Here we turn to 8 films with (11-20) faces. Their ionisation energy, surface energy and minimum direct gap, as calculated with PBE in VASP, are listed in the table that follows.

```
crystal,crystal structure,film,ionisation energy (eV),surface energy (J/m²),minimum direct gap (eV)
Pb3Te2Se(11-20),P-3m1,4.6 Å,4.8,0.17,1.336
Ga5Sb3As2(11-20),R3m,4.3 Å,5.0,0.35,1.396
GaBP2(11-20),P3m1,7.1 Å,5.2,0.44,1.229
Al5Sb2P3(11-20),R3m,4.1 Å,5.6,0.48,1.913
Al3Ga2As5(11-20),R3m,4.1 Å,5.5,0.51,1.910
SrIn2P2(11-20),P6_3/mmc,8.3 Å,3.6,0.69,0.525
LaTiTaO6(11-20),P312,7.9 Å,6.6,1.07,2.740
Mg2ZnCdO4(11-20),R3m,6.2 Å,5.2,1.26,1.164
```

The ionisation energy is highest for LaTiTaO6(11-20), where it reaches 6.6 eV, and lowest for SrIn2P2(11-20), where it comes to 3.6 eV. In most cases, a crystal with a higher ionisation energy also has a larger minimum direct gap, though this should be read as a tendency rather than a strict rule. Mg2ZnCdO4(11-20) is one case that doesn't fit. Its ionisation energy of 5.2 eV is higher than the 4.8 eV of Pb3Te2Se(11-20). Its minimum direct gap of 1.164 eV is smaller than the 1.336 eV of Pb3Te2Se(11-20).